This entry gives the calculated density and mean nearest-neighbour distance for 10 crystals that contain calcium, obtained with PBE in SIESTA 5.4.2. The formula gives the mean atomic mass directly. It is not an outcome of the calculations.

```
crystal         structure  mean atomic mass (u)  density (g/cm³)  mean nearest-neighbour distance (Å)
SrCaPBr            P4/mmm                    60            3.452                                 3.02
CaGePb       half-Heusler                   107            5.651                                 3.13
CaPd            CsCl type                    73            5.470                                 3.07
Ca2ClF3               R3m                    29            2.738                                 2.39
CaLa            CsCl type                    89            3.805                                 3.70
Ca4MgGe4Pb3         P-43m                    91            5.051                                 3.05
CaC2               I4/mmm                    21            2.182                                 1.72
BaCaMg2Zn2           Amm2                    59            3.807                                 3.08
CaTi2O4              Cmcm                    29            4.324                                 2.06
Ca2ZnN2            I4/mmm                    35            3.534                                 2.08
```

At 5.651 g/cm³, the density of CaGePb is the highest in the table. The lowest density belongs to CaC2, with 2.182 g/cm³. The table shows a tendency for the density to be higher when the mean atomic mass is higher.

SrCaPBr runs against this trend. Its mean atomic mass is higher than that of CaTi2O4 (60 u against 29 u), yet its density is lower (3.452 g/cm³ against 4.324 g/cm³). More room per atom makes SrCaPBr less dense than CaTi2O4: the volume per atom is 28.689 Å³ for SrCaPBr and 10.962 Å³ for CaTi2O4, which more than offsets the heavier atoms of SrCaPBr.